**Films that contain arsenic: ionisation energy, band gap and electron affinity**

This table covers 6 films that contain arsenic. For each one it gives the ionisation energy, band gap and electron affinity. We calculated these with HSE06@PBE, using GPAW 26.7.0. Before these calculations, the structures had been relaxed with a different method, PBEsol.

```json
[
  {"crystal": "Al2AsP(11-20)", "crystal structure": "P3m1", "film": "15.7 Å", "ionisation energy (eV)": 5.8, "band gap (eV)": 2.26, "electron affinity (eV)": 3.568},
  {"crystal": "Al3SbAsP(010)", "crystal structure": "Cm", "film": "6.1 Å", "ionisation energy (eV)": 5.7, "band gap (eV)": 0.76, "electron affinity (eV)": 4.901},
  {"crystal": "Al3SbAs2(11-20)", "crystal structure": "P3m1", "film": "8.3 Å", "ionisation energy (eV)": 5.4, "band gap (eV)": 1.46, "electron affinity (eV)": 3.985},
  {"crystal": "In2AsP(110)", "crystal structure": "I-42d", "film": "6.3 Å", "ionisation energy (eV)": 5.4, "band gap (eV)": 1.00, "electron affinity (eV)": 4.373},
  {"crystal": "Ga3Sb2As(10-10)", "crystal structure": "–", "film": "11 Å, As at the surface", "ionisation energy (eV)": 5.0, "band gap (eV)": 1.11, "electron affinity (eV)": 3.921},
  {"crystal": "In2SbAs(110)", "crystal structure": "–", "film": "9 Å, As at the surface", "ionisation energy (eV)": 5.0, "band gap (eV)": 1.08, "electron affinity (eV)": 3.884}
]
```

Al2AsP(11-20) has the largest band gap in the table, at 2.26 eV. Al3SbAsP(010) has the smallest band gap, at 0.76 eV. Crystals with a larger band gap mostly have a smaller electron affinity. This is a trend, not a strict rule. Al3SbAs2(11-20) does not fit the trend when compared with In2SbAs(110). It has the larger band gap of the two (1.46 eV and 1.08 eV). However, its electron affinity is larger (3.985 eV and 3.884 eV).